## Calculated density and mean nearest-neighbour distance for crystals that contain cadmium

This entry lists 17 crystals that contain cadmium together with their density and mean nearest-neighbour distance, which I obtained from Stillinger-Weber calculations in LAMMPS.

```
crystal             density (g/cm³)  mean nearest-neighbour distance (Å)
ZnCd3S4 (P-4m2)                4.70                               2.4627
Zn4CdSe2S3 (R3m)               4.74                               2.3984
ZnCd4SeS4 (Cm)                 4.94                               2.4671
Zn3CdSe4 (Amm2)                5.42                               2.4712
ZnCd2HgS4 (Pc)                 5.45                               2.4366
Cd8Te5S3 (P3m1)                5.59                               2.6437
Cd3Te2S (P31m)                 5.64                               2.6457
Cd4Te3S (Pm)                   5.70                               2.6704
Cd2TeSe (P6_3mc)               5.83                               2.6677
Cd5Te4Se (Imm2)                5.86                               2.7324
Cd3Te2Se (C222)                6.14                               2.8037
Zn2Cd3HgTe6 (P3m1)             6.22                               2.7147
Cd5HgTe6 (P31m)                6.23                               2.8017
Cd4HgTe5 (R3m)                 6.31                               2.8025
CdHgTeS (R3m)                  6.74                               2.6004
Zn2Cd3Hg5Te10 (P1)             6.99                               2.7374
CdHg2Te3 (P3m1)                7.34                               2.7985
```

I see the mean nearest-neighbour distance and the density rising together in most cases: a crystal with a larger mean nearest-neighbour distance usually has a higher density. An exception I find is Cd5Te4Se, whose mean nearest-neighbour distance (2.7324 Å) is larger than that of CdHgTeS (2.6004 Å) while its density (5.86 g/cm³) is lower than that of CdHgTeS (6.74 g/cm³). Whether all of these crystals can be made is not something these calculations show. Some of them have only been proposed on paper.